## Calculated net spin moment per atom and volume per atom of crystals of space group Cm that contain phosphorus

For 8 crystals of space group Cm that contain phosphorus, the following table gives the net spin moment per atom and volume per atom as calculated with PBE in VASP 6.6.1.

```
crystal      net moment per atom (μB)  volume per atom (Å³)
Mn7CrAs4P2                      0.000                  13.5
CrW3P8                          0.000                  14.3
ZnFePBr                         0.000                  18.7
Mn2PI                           0.000                  20.5
TiAlIn4As5P                     0.081                  27.3
Fe3NiP4                         0.175                  11.3
Ca2MnP2                         0.200                  21.9
Fe5W3Mo2P6                      0.263                  13.0
```

We find no clear connection between the net spin moment per atom and the volume per atom of these crystals.